### Calculated density of states near the Fermi level, maximum atomic spin moment and mean nearest-neighbour distance of crystals that contain cobalt

We calculated the density of states near the Fermi level, maximum atomic spin moment and mean nearest-neighbour distance of 18 crystals that contain cobalt with LDA, using SIESTA 5.4.2, and collect the results here.

```
crystal            DOS within 0.2 eV of the Fermi level (states/eV per atom)  max. spin moment of an atom (μB)  mean nearest-neighbour distance (Å)
MgCd2CoO4 (P3m1)                                                       0.476                              2.52                                 2.01
Al2CoPt (Heusler)                                                      0.605                              0.63                                 2.54
CoCu3 (R-3m)                                                           0.701                              1.35                                 2.45
TaCoAgRu (Pmmm)                                                        0.752                              0.59                                 2.62
Mn2CoSb (F-43m)                                                        0.780                              2.77                                 2.54
CoCu2Sn (Heusler)                                                      0.783                              0.50                                 2.56
Co5CuPt2 (P3m1)                                                        0.869                              1.77                                 2.46
BaCo2AsP (I4mm)                                                        0.905                              0.00                                 2.41
Fe4Co (I4/mmm)                                                         0.936                              2.44                                 2.39
Fe2Co3Ni3 (Pmmm)                                                       0.950                              2.48                                 2.42
Co5Ni2Cu (P3m1)                                                        0.963                              1.57                                 2.40
TaCoNiRu (Pmmm)                                                        1.017                              0.35                                 2.58
Fe4Co3Pt (Im-3m)                                                       1.209                              2.67                                 2.46
CoNiPd2 (P3m1)                                                         1.229                              1.82                                 2.47
CoNi2Pd (P2/m)                                                         1.357                              1.64                                 2.50
AlCo3 (Pmmn)                                                           1.381                              1.05                                 2.43
CoPdPtW (Pmmm)                                                         1.398                              0.00                                 2.63
Co4NiCu2Ru (P2/m)                                                      1.439                              1.39                                 2.45
```

Of all the crystals listed, Co4NiCu2Ru has the highest density of states near the Fermi level (1.439 states/eV per atom) and MgCd2CoO4 the lowest (0.476 states/eV per atom). The density of states near the Fermi level and the maximum atomic spin moment do not show any clear connection across these crystals. If we split the table, the 3 crystals that contain palladium come to a mean density of states near the Fermi level of 1.328 states/eV per atom, compared with 0.918 states/eV per atom for the remaining ones. The density of states near the Fermi level of Mn2CoSb (0.780 states/eV per atom) is close to that of CoCu2Sn (0.783 states/eV per atom), yet their maximum atomic spin moment differs clearly, at 2.77 μB and 0.50 μB.